Computed density and volume per atom of crystals of space group P4/mmm

We calculated density and volume per atom for 18 crystals of space group P4/mmm. The method was PBEsol. The program was VASP. The results are listed below. The mean atomic mass is derived from the formula, not from the calculations.

```
crystal    density (g/cm³)  mean atomic mass (u)  volume per atom (Å³)
CdPd                  11.0                 109.4                  16.6
Ag3BiSb2               9.6                 129.4                  22.3
La2In8Rh               8.0                 118.1                  24.4
BaPd2As2               7.8                 100.0                  21.2
LaBi2ClO4              7.8                  82.0                  17.5
CoNiO2                 7.1                  37.4                   8.7
SnSiO4                 6.2                  35.1                   9.4
ZrTi                   5.9                  69.5                  19.5
GaPdH5                 5.4                  25.9                   7.9
CsN                    5.3                  73.5                  23.2
CdPbCl4                5.1                  76.9                  25.0
KSnBr5                 4.6                  79.6                  28.9
BaCaF4                 4.3                  42.2                  16.4
YBeCl5                 3.5                  39.3                  18.6
NaB                    2.2                  16.9                  12.8
CaBe                   1.9                  24.5                  21.1
Ca                     1.6                  40.1                  41.3
H                      0.2                   1.0                   8.7
```

Where the mean atomic mass is higher, the density is usually higher too. KSnBr5 and CoNiO2 run against this tendency. The mean atomic mass of KSnBr5 is higher, at 79.6 u against 37.4 u. Yet its density is lower, at 4.6 g/cm³ against 7.1 g/cm³. Compared with CoNiO2, the crystal KSnBr5 has heavier atoms and a lower density. More room per atom explains this. The volumes per atom are 28.9 Å³ for KSnBr5 and 8.7 Å³ for CoNiO2. The density ranges from 0.2 g/cm³ for H to 11.0 g/cm³ for CdPd. The mean density is 2.6 g/cm³ for the 3 crystals that contain calcium. For the remaining crystals it is 6.0 g/cm³.